# Results for crystals that contain gold: volume per atom and minimum optical phonon frequency

Calculations with PET-MAD-S 1.6 in UPET give the volume per atom and minimum optical phonon frequency of 15 crystals that contain gold, collected in the table.

| crystal | structure | volume per atom (Å³) | min. optical phonon at Γ (cm⁻¹) |
|---|---|---|---|
| LiMgAuSn | F-43m | 18.062 | 104.59 |
| AuSb2 | fluorite | 26.493 | 81.13 |
| Cu2AuSn | F-43m | 15.900 | 77.56 |
| Ta3Au | Pm-3n | 17.690 | 55.53 |
| Cd2Au | I4/mcm | 20.695 | 48.75 |
| CuAu3Sn4 | C2/m | 21.899 | 38.68 |
| CaAu2SiS4 | I222 | 23.489 | 32.69 |
| Mg2AuSn | F-43m | 20.581 | 29.59 |
| AuHgSn8 | C222 | 26.437 | 26.91 |
| InCuAu | Imma | 17.448 | -42.01 |
| GaAuS2 | P3m1 | 21.447 | -43.74 |
| Na2AuBr2Cl | P3m1 | 24.652 | -54.64 |
| AuCSN | P6_3mc | 21.429 | -63.81 |
| YTl2AuCl6 | Fm-3m | 29.918 | -69.18 |
| Rb2GaAuH6 | Fm-3m | 12.582 | -892.32 |

The data give no clear link between the volume per atom and the minimum optical phonon frequency. At the extremes of volume per atom lie YTl2AuCl6, with 29.918 Å³, and Rb2GaAuH6, with 12.582 Å³.

Negative entries in the phonon table denote imaginary frequencies, which indicate that the structure is not stable in this form.